Volume per atom and density of crystals of three elements

The table contains 17 crystals of three elements together with their volume per atom and density, which were calculated with Stillinger-Weber in LAMMPS 22 Jul 2025.

| crystal | structure | volume per atom (Å³) | density (g/cm³) |
|---|---|---|---|
| Cd4HgTe5 | Cm | 33.93 | 6.306 |
| Zn2CdTe3 | P3m1 | 30.13 | 5.750 |
| Zn7HgTe8 | Pm | 29.00 | 6.009 |
| CdHg3Se4 | P-43m | 28.03 | 7.627 |
| CdHg3Se4 | Cm | 28.03 | 7.627 |
| Cd3Se2S | R3 | 26.70 | 5.464 |
| ZnCd3Se4 | Pc | 26.38 | 5.654 |
| Zn4Te3S | Cm | 26.09 | 5.381 |
| Hg3SeS2 | R3 | 26.08 | 7.904 |
| ZnCdSe2 | P6_3mc | 25.08 | 5.558 |
| CdHg2S3 | Cm | 25.03 | 6.742 |
| Zn3Cd2Se5 | R3m | 24.61 | 5.505 |
| Zn2CdSe3 | Cc | 24.31 | 5.466 |
| Zn2CdSe3 | P6_3mc | 24.30 | 5.468 |
| ZnCd3S4 | P3m1 | 23.43 | 4.703 |
| Zn3SeS2 | Cm | 21.01 | 4.468 |
| Zn5SeS4 | Imm2 | 20.51 | 4.324 |

Crystals with a higher density tended to have a larger volume per atom as well. Hg3SeS2 and Zn2CdTe3 went against this. With 7.904 g/cm³, Hg3SeS2 had a higher density than Zn2CdTe3, which had 5.750 g/cm³. Even so, the volume per atom of Hg3SeS2, 26.08 Å³, was smaller than that of Zn2CdTe3, 30.13 Å³. The density was found by dividing the mean atomic mass by the volume per atom. With the mass in u and the volume in Å³, the result was multiplied by 1.6605 to give g/cm³. For the 6 crystals that contain mercury, the mean density came to 7.036 g/cm³, compared with 5.249 g/cm³ for all the others.